## Calculated band gap and ionisation energy of single layers

Listed here are 11 single layers together with their band gap and ionisation energy, as calculated in GPAW at the PBEsol+D3 level. All structures used here had previously been relaxed with PBE+D3(BJ).

```
crystal    band gap (eV)  ionisation energy (eV)
Bi2Sb4Te9          0.826                     4.9
Sb2Se3             0.789                     5.0
AlB3P2N2           1.577                     5.3
GeSn2Se6           0.474                     5.7
Bi2Se3             0.837                     5.9
SnPbI4             2.110                     6.0
LiAuI4             0.770                     6.0
BiSbS3             1.136                     6.1
Mg2SnBr6           2.833                     6.3
SiS2               3.171                     6.5
InBr3              2.877                     7.3
```

The ionisation energy and the band gap tend to go up and down together across the table. AlB3P2N2 does not follow this pattern: its band gap is larger than that of LiAuI4 (1.577 eV against 0.770 eV), yet its ionisation energy is lower (5.3 eV against 6.0 eV). Averaged over the 3 crystals that contain antimony, the ionisation energy is 5.3 eV, compared with 6.1 eV for the others. The band gap of Bi2Sb4Te9, 0.826 eV, is close to that of Bi2Se3, 0.837 eV. Their ionisation energy, however, is quite different, at 4.9 eV and 5.9 eV. In terms of ionisation energy, InBr3 comes top with 7.3 eV and Bi2Sb4Te9 bottom with 4.9 eV.